Calculations with PBEsol in the unnamed code gave the bulk modulus, elastic constant C11 and Young's modulus of 11 crystals that contain indium, which are collected in this table.

```
crystal     structure  bulk modulus (GPa)  C11 (GPa)  Young's modulus (GPa)
LuAlIn2O6          R3               170.5      313.3                  196.1
In2O3           P-3m1               143.9      262.4                   79.6
ScIn5N6          P31m               137.9      212.2                  134.8
In2AgAuO4       P-6m2               129.0      169.6                   89.7
La4InTe3       I4/mmm                57.3      147.9                   70.6
AlInP2          P-4m2                76.6      136.4                   97.8
Y3Mg2In         P-3m1                51.7      108.9                   74.1
In2AsP          I-42d                60.8       86.1                   75.7
AlIn2Sb2As       P3m1                48.8       81.6                   60.1
MgGaInSe4         R3m                44.6       76.3                   42.9
ScInTe2          R-3m                37.8       67.6                   60.8
```

In most cases, a higher elastic constant C11 went with a higher bulk modulus. The tendency did not hold for La4InTe3 and AlInP2. La4InTe3 had an elastic constant C11 of 147.9 GPa and a bulk modulus of 57.3 GPa, while AlInP2 had 136.4 GPa and 76.6 GPa, so the higher elastic constant C11 came with the lower bulk modulus. Averaged over the 3 crystals that contain oxygen, the elastic constant C11 was 248.4 GPa. For the rest it was 114.6 GPa.